Calculation results for crystals of two elements, linear thermal expansion coefficient at 300 K and Debye temperature

Calculations with PBEsol in VASP 6.6.1 gave the linear thermal expansion coefficient at 300 K and Debye temperature of 6 crystals of two elements. These values are collected in the table.

```
crystal   structure  linear thermal expansion at 300 K (×10⁻⁶/K)  elastic Debye temperature (K)
ZnNi         P4/mmm                                        12.95                          419.6
Nb2Mo        I4/mmm                                         6.23                          346.1
GaCo      CsCl type                                        11.74                          421.0
Ti2Ag        I4/mmm                                         9.82                          342.5
LaY3     Cu3Au type                                         8.92                          201.7
MoP       NiAs type                                         6.39                          623.5
```

ZnNi has the largest linear thermal expansion coefficient at 300 K in the table, at 12.95 ×10⁻⁶/K. Nb2Mo has the smallest, at 6.23 ×10⁻⁶/K. No clear trend links the Debye temperature to the linear thermal expansion coefficient at 300 K in these crystals.